Here are 16 niobium vacancies in crystals that contain niobium with their maximum shift of a host atom and outward shift of the neighbours, calculated with PBE using Quantum ESPRESSO.

```
crystal,crystal structure,defect,max. shift of a host atom (Å),mean outward shift of neighbours (Å)
Li2TaNbO6,R3,"Nb vacancy, cell of 39 atoms",0.808,0.280
Nb4CoP,P4/mcc,"Nb vacancy, cell of 23 atoms",0.167,-0.017
TaNbN2,P31m,"Nb vacancy (6-fold site), cell of 35 atoms",0.109,0.062
TiNbRu2,Heusler,"Nb vacancy, cell of 31 atoms",0.106,-0.002
Nb4CN3,Cm,"Nb vacancy (next to 3 C and 3 N), cell of 23 atoms",0.152,0.140
LiNbO3,R3c,"Nb vacancy, cell of 39 atoms",0.644,0.488
Nb2VCN2,I4/mmm,"Nb vacancy, cell of 29 atoms",0.158,0.011
TiNbSi4,Amm2,"Nb vacancy, cell of 29 atoms",0.199,-0.118
NbSi2,P6_222,"Nb vacancy, cell of 26 atoms",0.155,-0.062
TaNb2N3,P-6m2,"Nb vacancy, cell of 23 atoms",0.119,0.087
HfTi2NbN4,P3m1,"Nb vacancy, cell of 31 atoms",0.092,0.070
Nb,bcc,"Nb vacancy, cell of 31 atoms",0.143,-0.143
NbV2N3,P-6m2,"Nb vacancy, cell of 23 atoms",0.102,0.059
Nb2C,CdI2 type,"Nb vacancy, cell of 26 atoms",0.090,0.090
NbP,I4_1md,"Nb vacancy, cell of 35 atoms",0.063,-0.023
NbN,NiAs type,"Nb vacancy, cell of 35 atoms",0.111,0.092
```

Between the outward shift of the neighbours and the maximum shift of a host atom there is no clear connection in these results.